What follows is a table of 13 crystals of space group R3m that contain phosphorus. For each, the minimum optical phonon frequency, Young's modulus and elastic constant C13 come from calculations with PET-OMat-S, carried out in UPET 0.3.1.

| crystal | min. optical phonon at Γ (cm⁻¹) | Young's modulus (GPa) | C13 (GPa) |
|---|---|---|---|
| BeGeAsP | 78.8 | 117.6 | 31.72 |
| Al3B2P5 | 76.7 | 148.9 | 56.70 |
| Al4AsP2N | 66.8 | 101.2 | 47.87 |
| InB4PN4 | 53.8 | 121.1 | 150.90 |
| ZnPtP2 | 45.1 | 27.6 | 64.06 |
| GaIn2B2P5 | 44.0 | 102.7 | 55.57 |
| Al2Ga2In3P7 | 35.2 | 96.1 | 35.71 |
| AlIn4As2P3 | 34.0 | 77.0 | 30.45 |
| Ga3In4P7 | 33.0 | 90.8 | 33.34 |
| Ga8SbAs2P5 | 32.5 | 100.7 | 30.67 |
| In4CdP4Se | 32.3 | 70.4 | 30.61 |
| Ga4InSb4P | 29.2 | 63.5 | 23.91 |
| Ga7Sb4P3 | 28.5 | 79.3 | 25.58 |

There is a general tendency in the table for a higher minimum optical phonon frequency to go along with a higher elastic constant C13. Compare BeGeAsP and ZnPtP2: the minimum optical phonon frequency is higher for BeGeAsP (78.8 cm⁻¹, against 45.1 cm⁻¹), while the elastic constant C13 is lower (31.72 GPa, against 64.06 GPa).